Crystals that contain titanium: mean nearest-neighbour distance and density

Below you'll find the mean nearest-neighbour distance and density of 9 crystals that contain titanium. Everything was calculated in SevenNet 0.13.0 at the SevenNet-0 level. The mean atomic mass follows directly from the chemical formula, so no calculation was needed for it.

```
crystal             mean atomic mass (u)  mean nearest-neighbour distance (Å)  density (g/cm³)
TiGe2O6 (C2)                       32.12                                1.763              3.3
TiSi4C5 (R3m)                      22.03                                1.905              3.3
BaHfTi2O7 (Imma)                   47.60                                2.034              6.3
Zr2HfTiO8 (Pmm2)                   44.73                                2.047              6.6
BaTiO3 (Amm2)                      46.64                                2.068              5.7
YScTi2O6 (P3m1)                    32.56                                2.101              4.7
Ti3SnPb2O9 (P-3m1)                 54.71                                2.141              7.3
NaTiO2 (R-3m)                      25.71                                2.157              3.9
TiSiGe (P2/c)                      49.53                                2.592              5.4
```

In most cases, a crystal with a higher density also has a higher mean atomic mass. One exception is Zr2HfTiO8 against TiSiGe: Zr2HfTiO8 has the higher density (6.6 g/cm³ versus 5.4 g/cm³), but its mean atomic mass is lower, 44.73 u versus 49.53 u. Compare the volumes per atom: 15.177 Å³ for TiSiGe and 11.192 Å³ for Zr2HfTiO8. That difference is the whole reason TiSiGe comes out less dense, even though its atoms weigh more.